**The bulk modulus and Young's modulus of crystals of space group Cmcm**

For 10 crystals of space group Cmcm, the bulk modulus and Young's modulus were calculated with PET-MAD-S 1.6, using UPET. The table collects the results. Mean atomic masses are given by the formula of each crystal and are not results of the calculations. Calculations of this kind do not show whether all of these crystals can be made. Some of them exist only on paper.

```
crystal,bulk modulus (GPa),mean atomic mass (u),Young's modulus (GPa)
Nb2MoN3,257.26,53.96,401.1
Zr2HfCN2,205.54,66.83,362.7
YRe2GeC,190.20,109.19,182.6
Ti3TaZn2Si2,135.33,63.94,143.0
Al6Cu2Ru,103.63,43.34,99.3
CsY2CuS4,57.48,62.81,86.0
NaY2CuS4,55.35,49.07,83.5
YAg,62.67,98.39,55.4
CsKCl2,15.59,60.73,19.0
RbPbI3,16.00,134.67,18.6
```

As a rule, though not without exceptions, a higher Young's modulus goes with a higher bulk modulus in this table. Compare CsY2CuS4 with YAg: a higher Young's modulus for CsY2CuS4 (86.0 GPa against 55.4 GPa) comes with a lower bulk modulus (57.48 GPa against 62.67 GPa).